**Maximum zone-centre phonon frequency without LO shift, shear modulus and elastic constant C11 of crystals of space group R-3m that contain sulfur, calculated values**

For 11 crystals of space group R-3m that contain sulfur, the maximum zone-centre phonon frequency without LO shift, shear modulus and elastic constant C11 given below were calculated at the PET-OMAD-S level using UPET.

<table>
<tr><th>crystal</th><th>max. phonon at Γ, no LO shift (cm⁻¹)</th><th>shear modulus (GPa)</th><th>C11 (GPa)</th></tr>
<tr><td>YTlS2</td><td>264.8</td><td>28</td><td>88.50</td></tr>
<tr><td>KYS2</td><td>265.8</td><td>29</td><td>92.31</td></tr>
<tr><td>RbLaS2</td><td>201.9</td><td>18</td><td>63.12</td></tr>
<tr><td>LiYS2</td><td>303.7</td><td>31</td><td>115.06</td></tr>
<tr><td>NaBiS2</td><td>257.6</td><td>26</td><td>84.24</td></tr>
<tr><td>SiPb3S8</td><td>369.4</td><td>17</td><td>50.07</td></tr>
<tr><td>NaYS2</td><td>272.6</td><td>32</td><td>104.08</td></tr>
<tr><td>LiPt2S3</td><td>348.8</td><td>13</td><td>102.13</td></tr>
<tr><td>Ge4SeS3</td><td>249.2</td><td>36</td><td>117.44</td></tr>
<tr><td>KLuS2</td><td>244.9</td><td>19</td><td>68.04</td></tr>
<tr><td>SrPb3Se2S2</td><td>211.8</td><td>26</td><td>81.87</td></tr>
</table>

The highest shear modulus in the table belongs to Ge4SeS3 (36 GPa). The lowest belongs to LiPt2S3 (13 GPa). As a rule, though not without exception, the crystals with a higher shear modulus also show a higher elastic constant C11.

SrPb3Se2S2 and LiPt2S3 run against this tendency. The shear modulus of SrPb3Se2S2 is higher (26 GPa against 13 GPa), yet its elastic constant C11 is lower (81.87 GPa against 102.13 GPa). For the 4 crystals that contain yttrium, the shear modulus averages 30 GPa. The remaining crystals average 22 GPa. For LiYS2 31 GPa, NaYS2 32 GPa, KYS2 29 GPa, the shear modulus shows no steady trend as the varying element descends its group.